# Films that contain nitrogen: electron affinity, minimum direct gap and ionisation energy

The electron affinity, minimum direct gap and ionisation energy given here for 9 films that contain nitrogen are computed values. They come from LDA calculations carried out with Quantum ESPRESSO 7.5.

\begin{tabular}{lrrrrr}
\hline
crystal & crystal structure & film & electron affinity (eV) & minimum direct gap (eV) & ionisation energy (eV) \\
\hline
GaInAsN(11-20) & R3m & 7.4 Å & 4.713 & 0.610 & 5.24 \\
B5P3N2(110) & – & 8 Å, N at the surface & 4.846 & 0.853 & 5.27 \\
Ga3As2N(11-20) & P3m1 & 7.4 Å & 4.513 & 0.833 & 5.34 \\
Si15Sb2N18(0001) & – & 7 Å, Sb at the surface & 3.900 & 1.534 & 5.43 \\
Al2PN(11-20) & P3m1 & 6.9 Å & 3.944 & 1.493 & 5.44 \\
ZnSiN2(11-20) & R3m & 9.1 Å & 4.420 & 1.233 & 5.65 \\
LiSi2N3(110) & Cmc2\_1 & 13.7 Å & 2.212 & 3.813 & 5.84 \\
Si15P2N18(0001) & – & 7 Å, P at the surface & 4.627 & 1.676 & 6.05 \\
Si3N4(0001) & P6\_3/m & 4.3 Å & 4.765 & 1.406 & 6.05 \\
\hline
\end{tabular}

The minimum direct gap of LiSi2N3(110) is the largest in this set, at 3.813 eV. At the other end, GaInAsN(11-20) has a minimum direct gap of 0.610 eV. In this table, ionisation energy and minimum direct gap mostly rise together. A few crystals may depart from this. The trend does not hold for ZnSiN2(11-20) and Si15Sb2N18(0001). ZnSiN2(11-20) has a higher ionisation energy than Si15Sb2N18(0001) (5.65 eV and 5.43 eV). Its minimum direct gap of 1.233 eV is still smaller than the 1.534 eV of Si15Sb2N18(0001). Averaged over the 5 crystals that contain silicon, the minimum direct gap is 1.932 eV. Averaged over the rest, it is 0.947 eV.